**Computed volume per atom, elastic constant C12 and transverse speed of sound across crystals that contain vanadium**

Here are calculated values for 15 crystals that contain vanadium, covering volume per atom, elastic constant C12 and transverse speed of sound, obtained with MACE-MPA-0 using MACE 0.3.16.

```
crystal,volume per atom (Å³),C12 (GPa),transverse speed of sound (km/s)
ZrVN2 (R-3m),10.4,154,3.8
Nb4VN5 (I4/mmm),10.6,287,3.4
TaNbVC3 (P3m1),10.6,179,4.5
VCdN2 (R-3m),11.0,114,2.5
Hf2V2N3 (R3m),11.3,153,3.0
Li2VBiO6 (P4/m),11.7,118,3.3
V3FeSi4 (R3),12.6,125,3.2
V13Co3 (P4/mmm),12.8,159,3.0
V6RuGe (Pm-3),13.2,133,3.4
VCoNiSi6 (I4mm),13.9,94,3.5
VWAs2 (P-3m1),15.5,106,3.4
VMoAs2 (P-3m1),15.6,88,3.8
VMoSi (half-Heusler),16.4,128,1.9
Hf2VNi (P4/mmm),17.0,84,2.1
TiVSi (half-Heusler),17.5,104,2.0
```

As a rough rule in this table, the volume per atom is smaller for crystals whose elastic constant C12 is higher, although not every pair follows it. The trend breaks for V13Co3 relative to VCdN2, where a higher elastic constant C12 (159 GPa rather than 114 GPa) comes with a volume per atom that is larger, namely 12.8 Å³ rather than 11.0 Å³. Looking at the elastic constant C12, the extremes are Nb4VN5 at 287 GPa and Hf2VNi at 84 GPa.